Below are the formation energy, volume per atom and density of 8 crystals that contain carbon. They come from r2SCAN calculations in the unnamed code.

\begin{tabular}{lrrr}
\hline
crystal & formation energy (eV/atom) & volume per atom (Å³) & density (g/cm³) \\
\hline
Ti2VC3 (I4/mmm) & -0.885 & 9.69 & 5.2 \\
Ti4AlInC2 (P-6m2) & -0.826 & 14.43 & 5.1 \\
NbV2C (Cmcm) & -0.453 & 11.84 & 7.3 \\
LaC2 (I4/mmm) & -0.400 & 17.13 & 5.3 \\
Si4Ge2SnC3 (P3m1) & 0.091 & 14.70 & 4.7 \\
MoC (P3m1) & 0.127 & 11.95 & 7.5 \\
NiPd5C2 (C2) & 0.148 & 12.61 & 10.1 \\
Si3Ge4SnC8 (Fmm2) & 0.149 & 11.74 & 5.2 \\
\hline
\end{tabular}

The largest volume per atom in the table belongs to LaC2 (17.13 Å³). The smallest volume per atom belongs to Ti2VC3 (9.69 Å³). Here, knowing the volume per atom says little about the density. The density in g/cm³ is 1.6605 times the mean atomic mass in u divided by the volume per atom in Å³.